The table below lists band gap, volume per atom, effective electron mass and effective hole mass for 8 crystals of space group I4_1/a, all calculated at the PBEsol level with GPAW 26.7.0.

\begin{tabular}{lrrrr}
\hline
crystal & band gap (eV) & volume per atom (Å³) & electron mass (mₑ) & hole mass (mₑ) \\
\hline
HfSnO4 & 3.05 & 11.235 & 0.375 & 2.055 \\
CaSeO4 & 3.48 & 12.331 & 0.545 & 5.857 \\
KBrO4 & 3.02 & 16.605 & 0.842 & 6.734 \\
BaMoSe4 & 0.44 & 30.890 & 1.109 & 0.790 \\
CaMoS4 & 0.39 & 23.127 & 0.845 & 1.041 \\
BaMoS4 & 0.93 & 27.351 & 1.456 & 1.072 \\
SrWS4 & 1.07 & 25.331 & 0.873 & 1.280 \\
SrMoO4 & 3.73 & 14.354 & 2.271 & 2.484 \\
\hline
\end{tabular}

Where the volume per atom is larger, the band gap is usually smaller. For BaMoS4 and CaMoS4, things go the other way: BaMoS4 leads in volume per atom with 27.351 Å³ against 23.127 Å³, but its band gap is larger, at 0.93 eV compared with 0.39 eV. One more exception appears for SrMoO4 and HfSnO4. Even though SrMoO4 has the larger volume per atom, 14.354 Å³ versus 11.235 Å³ for HfSnO4, the band gap of SrMoO4 is larger, with 3.73 eV versus 3.05 eV. For volume per atom, the range runs from 11.235 Å³ for HfSnO4 up to 30.890 Å³ for BaMoSe4.